## Worked example: formation energy and effective electron mass of crystals that contain oxygen

In this exercise we look at 11 crystals that contain oxygen. For each one, the formation energy and effective electron mass were calculated with LDA, using VASP 6.6.1.

| crystal | formation energy (eV/atom) | electron mass (mₑ) |
|---|---|---|
| Sr3ZrHf2O9 (Cmmm) | -3.73 | 0.5 |
| Ba4ZrHfSi4O16 (P4) | -3.43 | 0.5 |
| TiSiO4 (Cmmm) | -3.26 | 0.8 |
| TaNbO5 (Pmn2_1) | -3.11 | 0.5 |
| Si3SnO8 (P3) | -2.72 | 0.7 |
| LuScAs2O8 (I-4m2) | -2.65 | 0.5 |
| TaCuO3 (R-3c) | -2.36 | 0.6 |
| BeSO4 (I-4) | -2.23 | 0.6 |
| CaSn2PbO6 (P4/mmm) | -2.13 | 0.3 |
| MgZn2CdO4 (Pmm2) | -1.89 | 0.2 |
| CaMgPt3O8 (R3m) | -1.64 | 1.0 |

The formation energy and the effective electron mass do not seem to follow each other here in any clear way. The largest effective electron mass in the table belongs to CaMgPt3O8 (1.0 mₑ). The smallest belongs to MgZn2CdO4 (0.2 mₑ).